### Films with (100) faces: ionisation energy and minimum direct gap

Calculations with HSE06 in VASP gave the ionisation energy and minimum direct gap shown here for 11 films with (100) faces. Structures: relaxed with PBE prior to the calculations reported here.

```
crystal        crystal structure    film  ionisation energy (eV)  minimum direct gap (eV)
SiGeO4(100)              P-42_1m   8.7 Å                     9.7                      4.7
TiO2(100)               P4_2/mnm  11.6 Å                     8.7                      3.5
Al2O3(100)                  C2/m   5.8 Å                     8.3                      5.9
ZrTiO4(100)                I-4m2   7.8 Å                     7.8                      4.8
ZrHfO4(100)                I-4m2   6.0 Å                     7.5                      5.5
Cs2CdCl4(100)             I4/mmm  10.8 Å                     6.8                      4.9
BaZrS3(100)                 Pnma  10.8 Å                     6.3                      1.8
Al2AsP(100)                P-4m2  17.9 Å                     5.9                      2.1
ZrO2(100)               P4_2/nmc   5.4 Å                     5.9                      4.1
Ga3Sb2P(100)               I-4m2   4.2 Å                     5.1                      1.3
Ga3Sb2As(100)               Imm2   6.4 Å                     5.1                      1.2
```

The largest minimum direct gap in the table belongs to Al2O3(100) (5.9 eV), the smallest minimum direct gap to Ga3Sb2As(100) (1.2 eV). The table shows a tendency for the ionisation energy to be higher in crystals whose minimum direct gap is larger. The tendency does not hold in every case. Compare Cs2CdCl4(100) and TiO2(100): the former has the larger minimum direct gap (4.9 eV against 3.5 eV), but its ionisation energy is lower (6.8 eV against 8.7 eV). Averaged over the 6 crystals that contain oxygen, the minimum direct gap is 4.8 eV. Over the others it is 2.3 eV.